Listed below are 11 crystals that contain sulfur together with their transverse speed of sound and density. All values were calculated with Stillinger-Weber using LAMMPS.

```
crystal,structure,transverse speed of sound (km/s),density (g/cm³)
ZnCd3SeS3,Pm,2.812,4.938
Zn3HgSeS3,Pm,2.253,5.425
ZnCd2HgS4,Pc,2.433,5.453
Zn8Cd2Te5Se4S,Pm,2.273,5.500
Zn5Hg2TeS6,R3m,2.418,5.501
ZnCd3Te3S,R3m,2.012,5.650
CdHg3SeS3,Amm2,1.909,7.172
ZnHg8Te6S3,P31m,1.480,7.804
Hg2SeS,Cc,1.631,8.001
Hg7Te5S2,Cm,1.399,8.071
Hg3TeSeS,Imm2,1.455,8.084
```

In general, the transverse speed of sound is lower where the density is higher. An exception is found for Zn5Hg2TeS6 and Zn3HgSeS3: the density of Zn5Hg2TeS6 is higher (5.501 g/cm³ against 5.425 g/cm³), yet its transverse speed of sound is higher (2.418 km/s against 2.253 km/s).